For 11 crystals of space group P4/mmm that contain ruthenium, the elastic constant C13 and elastic constant C12 were calculated with MACE-MPA-0, using MACE 0.3.16, and the results are collected in the table. Unlike the other columns, the mean atomic mass needs no calculation. It is fixed by the chemical formula.

```
crystal    C13 (GPa)  mean atomic mass (u)  C12 (GPa)
Co4NiRu5      246.51                  80.0        301
RbLaRu2O6     139.61                  52.3        137
BaCaRu2O6     132.69                  47.6        151
IrRu          263.16                 146.6        158
Nb2FeRu       183.35                  85.7        181
RuPbSO2        60.79                  74.5        183
KLaRu2O6      140.81                  47.6        131
TaNbRu2       142.93                 119.0        122
Al4CuRu        59.45                  45.4         44
NaLaRu2O6     141.20                  46.0        127
Ti4NiRu5      150.22                  75.6        158
```

As a rule, where the mean atomic mass is higher, the elastic constant C13 is higher too. Compare RuPbSO2 with NaLaRu2O6: although RuPbSO2 has the higher mean atomic mass, 74.5 u as opposed to 46.0 u, its elastic constant C13 (60.79 GPa) is lower than that of NaLaRu2O6 (141.20 GPa).

Whether each of these crystals can actually be made is not something these calculations answer. Some of them exist only on paper.